The bulk modulus and shear modulus of crystals that contain lutetium

The following table lists 14 crystals that contain lutetium together with their bulk modulus and shear modulus, values that were obtained from MACE-MPA-0 calculations carried out in MACE. It should be kept in mind that the mean atomic mass is determined by the formula and is not an outcome of the calculations.

```
crystal    structure  bulk modulus (GPa)  mean atomic mass (u)  shear modulus (GPa)
LuScAl2O6       P3m1               80.27                    37                 46.5
LuSc2AlO6      P-6m2              160.04                    39                 65.2
LuScO3         P-3m1              161.33                    54                 38.7
LuGaO3          C2/m              132.21                    59                 59.2
LuYO3            R3c              146.13                    62                 70.1
Lu2MgHfO6         R3              142.65                    65                 74.1
LaLu2YO6      Pmn2_1              144.62                    67                 69.8
Lu3GaO6           Cm               61.84                    69                 35.2
LuTaO4            C2              141.59                    70                 59.9
Lu3ScS4        Pm-3m              104.29                    87                 49.4
LuMg       CsCl type               46.94                   100                 23.3
LaLuSe3         Pnma               54.98                   110                 25.1
KLuTe2          R-3m               27.95                   117                 16.4
LuYBiP           R3m               66.81                   126                 32.5
```

Within this set, Lu2MgHfO6 has the highest shear modulus, at 74.1 GPa, whereas KLuTe2 has the lowest shear modulus, at 16.4 GPa. On the whole, crystals with a higher shear modulus also tend to have a higher bulk modulus, although the tendency is not without exceptions. An exception can be seen in Lu2MgHfO6 compared with LuScO3, since Lu2MgHfO6 has a higher shear modulus (74.1 GPa as opposed to 38.7 GPa) but a lower bulk modulus (142.65 GPa as opposed to 161.33 GPa). Taken as a group, the 9 crystals that contain oxygen show a mean shear modulus of 57.6 GPa, compared with 29.3 GPa for the others.